## Crystals of space group I4/mmm that contain hydrogen and their shear modulus, volume per atom and elastic constant C13

Listed below are 9 crystals of space group I4/mmm that contain hydrogen together with their shear modulus, volume per atom and elastic constant C13. These values were obtained from calculations with PET-OMAD-S performed in UPET 0.3.1.

```
crystal	shear modulus (GPa)	volume per atom (Å³)	C13 (GPa)
Hf3TiH8	18.94	8.135	128.2
Zr3TiH8	18.32	8.478	126.2
HfH2	30.74	8.483	133.5
ZrH2	22.70	8.927	112.1
Li2PdH4	14.88	8.960	9.7
Ca2ZnH6	35.15	9.619	34.0
Ca2CdH6	10.97	10.810	33.7
Sr2HgH6	19.88	12.364	30.5
Ba2HgH6	20.85	14.308	25.3
```

The volume per atom ranged from 8.135 Å³ for Hf3TiH8 to 14.308 Å³ for Ba2HgH6. The volume per atom and the elastic constant C13 tended to move in opposite directions: where the volume per atom was larger, the elastic constant C13 was usually lower.

This did not hold for Ca2CdH6 and Li2PdH4. The volume per atom of Ca2CdH6, 10.810 Å³, exceeded that of Li2PdH4, 8.960 Å³, but the elastic constant C13 of Ca2CdH6 was higher, at 33.7 GPa against 9.7 GPa. For ZrH2 and Li2PdH4, the volume per atom nearly coincided (8.927 Å³ against 8.960 Å³), but the elastic constant C13 did not (112.1 GPa against 9.7 GPa).